The table holds 8 crystals of three elements. It lists their mean nearest-neighbour distance, minimum direct gap, density and formation energy. VASP was used to compute these with optPBE-vdW.

| crystal | mean nearest-neighbour distance (Å) | minimum direct gap (eV) | density (g/cm³) | formation energy (eV/atom) |
|---|---|---|---|---|
| MgGeO3 (R-3) | 1.9207 | 3.8 | 4.779 | -2.3394 |
| Sn3SeS5 (R3) | 2.6260 | 1.2 | 4.420 | -0.4761 |
| CdTiO3 (I4/mcm) | 2.0504 | 1.7 | 6.018 | -2.4230 |
| HfCdO3 (I4/mcm) | 2.1457 | 1.2 | 8.585 | -2.6658 |
| Al2BAs3 (Imm2) | 2.2469 | 1.1 | 3.942 | -0.2496 |
| CsPbBr3 (Pnma) | 3.1475 | 3.0 | 4.934 | -1.6199 |
| LuCuO2 (R-3m) | 1.9506 | 2.9 | 7.475 | -2.5698 |
| Zr3SeS5 (R3) | 2.5965 | 1.3 | 3.920 | -1.6844 |

Crystals with a higher density mostly have a lower formation energy. This is a tendency, not a strict rule. Compare Sn3SeS5 with Zr3SeS5. The density is higher for Sn3SeS5, at 4.420 g/cm³ against 3.920 g/cm³. The formation energy of Sn3SeS5, -0.4761 eV/atom, is nevertheless higher than that of Zr3SeS5, -1.6844 eV/atom.